Listed here are 8 crystals that contain aluminium together with their volume per atom, density and formation energy, which were computed with MACE-MPA-0 using MACE 0.3.16. The mean atomic mass needs no calculation of the crystal and is obtained from the formula alone.

<table>
<tr><th>crystal</th><th>mean atomic mass (u)</th><th>volume per atom (Å³)</th><th>density (g/cm³)</th><th>formation energy (eV/atom)</th></tr>
<tr><td>AlGa2In2Sb2As3 (Cm)</td><td>86</td><td>28.236</td><td>5.083</td><td>−0.24</td></tr>
<tr><td>AlSbP2 (Cm)</td><td>53</td><td>24.161</td><td>3.620</td><td>−0.13</td></tr>
<tr><td>Al2SbP3 (P3m1)</td><td>45</td><td>23.441</td><td>3.172</td><td>−0.27</td></tr>
<tr><td>Al4GaP5 (R3m)</td><td>33</td><td>20.735</td><td>2.663</td><td>−0.59</td></tr>
<tr><td>LaAlO3 (C2/m)</td><td>43</td><td>13.710</td><td>5.181</td><td>−3.10</td></tr>
<tr><td>TiAlWC (P6_3mc)</td><td>68</td><td>13.372</td><td>8.404</td><td>−0.48</td></tr>
<tr><td>Sc2AlBN4 (Pm)</td><td>23</td><td>10.553</td><td>3.614</td><td>−1.30</td></tr>
<tr><td>ScAl6GaN8 (C2/m)</td><td>24</td><td>9.056</td><td>4.454</td><td>−1.13</td></tr>
</table>

In general, a higher formation energy goes along with a larger volume per atom in this set. ScAl6GaN8 and LaAlO3 go against this: ScAl6GaN8 has the higher formation energy of the two (−1.13 eV/atom against −3.10 eV/atom), yet its volume per atom is smaller (9.056 Å³ against 13.710 Å³). At one end of the range stands AlGa2In2Sb2As3, whose volume per atom of 28.236 Å³ is the largest in the table, and at the other end ScAl6GaN8, with 9.056 Å³. A mean volume per atom of 25.279 Å³ is found for the 3 crystals that contain antimony, against 13.485 Å³ for all other entries.